**Crystals of space group Pm-3m that contain nitrogen: minimum optical phonon frequency, lattice parameter a and density**

The table lists the minimum optical phonon frequency, lattice parameter a and density of 7 crystals of space group Pm-3m that contain nitrogen, calculated with PBEsol in the unnamed plane-wave code. The column for mean atomic mass is derived from the formula, not from the calculations.

| crystal | min. optical phonon at Γ (cm⁻¹) | a (Å) | mean atomic mass (u) | density (g/cm³) |
|---|---|---|---|---|
| GaHg3N | 10.2 | 4.686 | 137 | 11.066 |
| Sc3ZrN4 | 237.6 | 4.484 | 35 | 5.195 |
| Sc3HfN4 | 200.7 | 4.467 | 46 | 6.881 |
| Sc3TiN4 | 235.8 | 4.391 | 30 | 4.682 |
| ZrW3N4 | -336.9 | 4.362 | 87 | 13.985 |
| Mg3GaN | 156.8 | 4.261 | 31 | 3.363 |
| Ru4N | -164.2 | 3.943 | 84 | 11.335 |

On the whole, the minimum optical phonon frequency and the density move in opposite directions, with a higher minimum optical phonon frequency mostly matching a lower density. Sc3ZrN4 and Mg3GaN run against this tendency. Sc3ZrN4 has the higher minimum optical phonon frequency of the two (237.6 cm⁻¹ against 156.8 cm⁻¹), yet its density is higher (5.195 g/cm³ against 3.363 g/cm³). Separating the 3 crystals that contain scandium from the rest gives mean minimum optical phonon frequency values of 224.7 cm⁻¹ and -83.5 cm⁻¹, respectively. The table reports imaginary phonon frequencies with a negative sign. Any such frequency implies that the structure is not stable in this form.